Lattice parameter a and net spin moment per atom of crystals of space group Fd-3m that contain boron

The numbers below are calculated, not measured. They give lattice parameter a and net spin moment per atom for 19 crystals of space group Fd-3m that contain boron, from PBE runs in VASP 6.6.1.

```
crystal      a (Å)  net moment per atom (μB)
Co6W6B      10.919                      0.00
Ta4Mn2B     11.809                      0.11
Mn8Hg4B     12.374                      2.40
Mn4Fe2B     10.645                      0.75
Ta3Ga2NiB   11.719                      0.00
Mn2W4B      11.470                      0.39
Mn3W3B      11.212                      0.26
Fe2Co4W6B   10.924                      0.00
Ti3Ni3B     11.262                      0.00
Zr3Al2CoB   12.287                      0.00
Cr2Mo4B     11.482                      0.00
Zr4Co2B     12.398                      0.00
Ti4Fe2B     11.553                      0.17
V6Al2Fe4B   10.817                      0.00
V6Ni6B      10.689                      0.00
Nb4Ni2B     11.831                      0.00
Ti3Al2FeB   11.611                      0.00
Ta3MnAl2B   11.757                      0.12
Co4Ni2Mo6B  10.905                      0.00
```

There is no clear trend between net spin moment per atom and lattice parameter a in these crystals. The largest lattice parameter a in the table belongs to Zr4Co2B (12.398 Å). The smallest belongs to Mn4Fe2B (10.645 Å).